### Surface energy and minimum direct gap for films with (11-20) faces

We calculated the surface energy and minimum direct gap of 13 films with (11-20) faces at the PBE level with the unnamed plane-wave code. The values are listed in the table below.

\begin{tabular}{lrrrr}
\hline
crystal & crystal structure & film & surface energy (J/m²) & minimum direct gap (eV) \\
\hline
Na6BiSb(11-20) & P-6m2 & 10.9 Å & 0.318 & 0.28 \\
AlInCu2O4(11-20) & P-3m1 & 6.2 Å & 0.572 & 0.50 \\
GeTe(11-20) & R3m & 4.2 Å & 0.176 & 0.79 \\
Li2NbBiO6(11-20) & R-3 & 10.5 Å & 0.842 & 1.00 \\
InGaZnO4(11-20) & R3m & 6.7 Å & 0.931 & 1.62 \\
AlGa2In2As5(11-20) & R3m & 4.2 Å & 0.396 & 1.75 \\
MgZn2O3(11-20) & P3m1 & 6.5 Å & 1.001 & 1.84 \\
CdHgS2(11-20) & P3m1 & 4.2 Å & 0.181 & 1.85 \\
SrCeO3(11-20) & P3m1 & 3.9 Å & 0.677 & 1.98 \\
LuYSe2F2(11-20) & R-3m & 8.1 Å & 0.564 & 2.40 \\
Y2O3(11-20) & P-3m1 & 9.2 Å & 1.393 & 2.67 \\
MgO(11-20) & wurtzite & 9.9 Å & 1.328 & 3.11 \\
CaIF(11-20) & P6\_3/mmc & 5.5 Å & 0.107 & 3.86 \\
\hline
\end{tabular}

The values of surface energy span the interval between 0.107 J/m², for CaIF(11-20), and 1.393 J/m², for Y2O3(11-20). Within this set, the minimum direct gap shows no systematic dependence on the surface energy. With a surface energy of 0.572 J/m² for AlInCu2O4(11-20) and 0.564 J/m² for LuYSe2F2(11-20), the two crystals are almost equal in this respect, but the minimum direct gap is 0.50 eV for AlInCu2O4(11-20) and 2.40 eV for LuYSe2F2(11-20).